We report here the volume per atom, minimum optical phonon frequency and maximum zone-centre phonon frequency without LO shift of 18 crystals that contain strontium. Each value comes from an r2SCAN calculation run in the unnamed plane-wave code.

```
crystal       structure  volume per atom (Å³)  min. optical phonon at Γ (cm⁻¹)  max. phonon at Γ, no LO shift (cm⁻¹)
SrGe2PbO6        P4/mmm                11.169                               60                                 692.7
SrTiO3             Amm2                11.960                              -33                                 549.0
BaSr2Ti3O9        P-3m1                12.205                             -139                                 800.9
Sr2TiNbO6        P4/mmm                12.580                              -69                                 739.7
Sr2MgBiO6         Fm-3m                13.598                             -127                                 718.8
Sr2HfSnO6         Fm-3m                13.659                             -159                                 851.9
SrCd3O4           Pm-3m                14.018                               98                                 448.9
SrHf2PbO6          P4mm                14.134                              -78                                 768.8
SrCa2F6           P-3m1                14.323                               98                                 401.4
BaSr2Zr3O9        P-3m1                14.472                             -128                                 820.0
BaSrPb2O6          Imm2                15.325                              -59                                 617.5
Sr6TiO8           Fm-3m                16.789                               73                                 548.9
Sr2Ti2Sb2OF2     I4/mmm                19.661                               77                                 471.1
Sr2MgS3           P-3m1                24.022                               91                                 316.2
Sr3Si2As4          C2/c                27.119                               58                                 470.9
Sr2Ca2Bi2O         Imm2                29.436                               51                                 330.8
BaSrSbCl         P4/mmm                37.179                               28                                 127.3
BaSrTe2            R-3m                40.791                               78                                 133.0
```

At the upper end of the volume per atom column stands BaSrTe2 with 40.791 Å³. At the lower end stands SrGe2PbO6 with 11.169 Å³. There is a general tendency for the volume per atom to be smaller in crystals whose maximum zone-centre phonon frequency without LO shift is higher. Against this trend, BaSr2Zr3O9 has a higher maximum zone-centre phonon frequency without LO shift than SrTiO3 (820.0 cm⁻¹ versus 549.0 cm⁻¹), and still the volume per atom of BaSr2Zr3O9 is larger: 14.472 Å³ against 11.960 Å³. A further exception appears for Sr2HfSnO6 and SrGe2PbO6. Here Sr2HfSnO6 has a higher maximum zone-centre phonon frequency without LO shift, 851.9 cm⁻¹ compared with 692.7 cm⁻¹, but a volume per atom that is larger, 13.659 Å³ compared with 11.169 Å³. Among the entries, 13 contain oxygen. Their mean volume per atom is 15.308 Å³, compared with 28.687 Å³ for the rest. In the table of phonon frequencies, a negative value stands for an imaginary frequency. Where one appears, the structure is not stable in this form.